# Computed lattice parameter a and density of crystals of space group I4/mcm that contain palladium

The table lists lattice parameter a and density for 7 crystals of space group I4/mcm that contain palladium, all calculated with PET-OMat-S in UPET 0.3.1.

| crystal | a (Å) | density (g/cm³) |
|---|---|---|
| PdPb2 | 6.97 | 11.8 |
| Co2Pd | 5.69 | 9.0 |
| BaPdF4 | 6.27 | 4.9 |
| Pd2B | 5.39 | 10.3 |
| AlPd3 | 5.41 | 9.6 |
| Th2Pd | 7.43 | 11.8 |
| Y5Pd2Bi | 7.90 | 6.8 |

Across these crystals, density and lattice parameter a do not follow each other in any evident way. Of all entries, Y5Pd2Bi comes out with the largest lattice parameter a (7.90 Å) and Pd2B with the smallest lattice parameter a (5.39 Å).